Minimum direct gaps of crystals that contain selenium

We calculate the minimum direct gaps of 15 crystals that contain selenium with HSE06, using the unnamed code, and collect the results in the table below. We use crystal structures that were previously relaxed with r2SCAN. The calculations do not produce the mean atomic mass, which follows from the chemical formula.

| crystal | mean atomic mass (u) | minimum direct gap (eV) |
|---|---|---|
| Mg3ZnSe4 (P-43m) | 56.8 | 3.206 |
| LiInSe2 (I-42d) | 69.9 | 2.574 |
| ZnSe (zinc blende) | 72.2 | 2.416 |
| Al2Se3 (Immm) | 58.2 | 1.970 |
| Pb6SeS5 (P-6m2) | 123.5 | 1.788 |
| Cd6SeS5 (P3m1) | 76.1 | 1.772 |
| RuPSe (P2_1/c) | 70.3 | 1.494 |
| BeAg2SnSe4 (I-4) | 82.4 | 1.418 |
| GaCuSe2 (I-42d) | 72.8 | 1.359 |
| Sc2GeTe2Se2 (Imm2) | 82.2 | 1.068 |
| In2Se3 (Immm) | 93.3 | 0.844 |
| InCuSe2 (I-42d) | 84.1 | 0.760 |
| InCuSe2 (P-4m2) | 84.1 | 0.682 |
| CdSn5Se6 (C2/m) | 98.3 | 0.403 |
| Cd2Hg2Te3Se (P3m1) | 136.0 | 0.247 |

Mg3ZnSe4 has the largest minimum direct gap in the table (3.206 eV), and Cd2Hg2Te3Se has the smallest minimum direct gap (0.247 eV). A larger minimum direct gap largely goes together with a lower mean atomic mass, though not for every pair of crystals. Pb6SeS5 departs from this trend: its minimum direct gap is larger than that of Sc2GeTe2Se2 (1.788 eV against 1.068 eV), yet its mean atomic mass is higher (123.5 u against 82.2 u).